Computed work function and surface energy for a set of films that contain indium

Here we look at 13 films that contain indium. For each of them the table gives the work function and surface energy, calculated with LDA in GPAW 26.7.0.

| crystal | crystal structure | film | work function (eV) | surface energy (J/m²) |
|---|---|---|---|---|
| Li5InTl(11-20) | R3m | 4.6 Å | 3.16 | 0.717 |
| Al5In2(100) | C2/m | 8.9 Å | 4.28 | 0.941 |
| LuIn3(111) | Cu3Au type | 10.3 Å | 4.32 | 0.913 |
| Ti2InAg(110) | P4mm | 9.3 Å | 4.37 | 1.453 |
| InAg2(11-20) | R3m | 9.1 Å | 4.37 | 0.834 |
| In3Ni2(0001) | P-3m1 | 10.5 Å | 4.38 | 1.328 |
| InCdAg(110) | Fmmm | 9.3 Å | 4.51 | 0.832 |
| InMo3Se3(0001) | P6_3/m | 6.7 Å | 4.55 | 1.157 |
| Sc2InN3(100) | C2/m | 4.7 Å | 4.57 | 2.669 |
| InIrBi(110) | half-Heusler | 9.1 Å | 4.60 | 0.976 |
| InAlN2(11-20) | R-3m | 9.2 Å | 4.75 | 2.144 |
| GaInTe2(11-20) | R-3m | 8.3 Å | 4.82 | 0.401 |
| Ga2InAs3(010) | Imm2 | 6.1 Å | 5.17 | 0.787 |

The work function ranges from 3.16 eV for Li5InTl(11-20) to 5.17 eV for Ga2InAs3(010). If we compare the work function with the surface energy, no clear pattern appears in this set of crystals.